Here are calculated values for 6 crystals of space group Pmmm, covering mean nearest-neighbour distance, formation energy and density, obtained with PBE using VASP 6.6.1. Unlike the other columns, the mean atomic mass is simply worked out from the formula.

```
crystal	mean nearest-neighbour distance (Å)	formation energy (eV/atom)	mean atomic mass (u)	density (g/cm³)
AuPd3Pt	2.79	-0.0395	142.26	14.92
Zr3HfSe8	2.79	-1.0068	90.33	6.35
MnFe4Pd2Pt	2.65	-0.0114	85.78	10.35
Sr2Zr2Te3O3	2.59	-1.7493	78.85	5.19
Na3Cu3AsN	2.24	0.2656	43.57	2.68
Li7InO4	1.92	-1.4358	18.95	2.72
```

There is a general tendency for the density to be higher where the mean atomic mass is higher, with some exceptions. This does not hold for Zr3HfSe8 and MnFe4Pd2Pt: the mean atomic mass of Zr3HfSe8 is higher (90.33 u compared with 85.78 u), but its density is lower, 6.35 g/cm³ against 10.35 g/cm³. The lower density of Zr3HfSe8 is explained entirely by how much room its atoms take up. Its volume per atom is 23.63 Å³, against 13.76 Å³ for MnFe4Pd2Pt, and since density is mean atomic mass divided by that volume, this outweighs the heavier atoms of Zr3HfSe8. Looking at the density, the extremes are AuPd3Pt at 14.92 g/cm³ and Na3Cu3AsN at 2.68 g/cm³.